A survey of density, maximum zone-centre phonon frequency without LO shift, lattice parameter a and elastic constant C44 in crystals of space group P4mm that contain germanium

The 7 crystals of space group P4mm that contain germanium in the table below are compared by their density, maximum zone-centre phonon frequency without LO shift, lattice parameter a and elastic constant C44. Every entry is a calculated value, obtained with MACE-MPA-0 as implemented in MACE.

```
crystal	density (g/cm³)	max. phonon at Γ, no LO shift (cm⁻¹)	a (Å)	C44 (GPa)
Mn2Al2GaGe	5.67	302.05	3.8896	34
Mn2AlGaGe2	6.56	286.41	3.9479	49
MoSiGe	7.51	384.73	3.2597	133
CoPdSiGe	8.17	327.41	3.2912	70
VWSi2Ge2	8.60	310.31	3.2370	118
WMoSi2Ge2	9.22	315.80	3.2700	135
WSiGe	10.96	394.84	3.2657	149
```

Read row by row, the table suggests that the density mostly follows the elastic constant C44 upward. One departure from the rule concerns MoSiGe and CoPdSiGe. Although MoSiGe has the higher elastic constant C44 (133 GPa, compared with 70 GPa), its density of 7.51 g/cm³ is lower than the 8.17 g/cm³ of CoPdSiGe. Averaged over the 3 crystals that contain tungsten, the elastic constant C44 is 134 GPa. For the remainder, the average is 72 GPa. Among these crystals, WSiGe has the highest elastic constant C44, at 149 GPa, and Mn2Al2GaGe the lowest, at 34 GPa.

Calculations of this kind cannot show whether all of these crystals can actually be made, and some of them exist only on paper.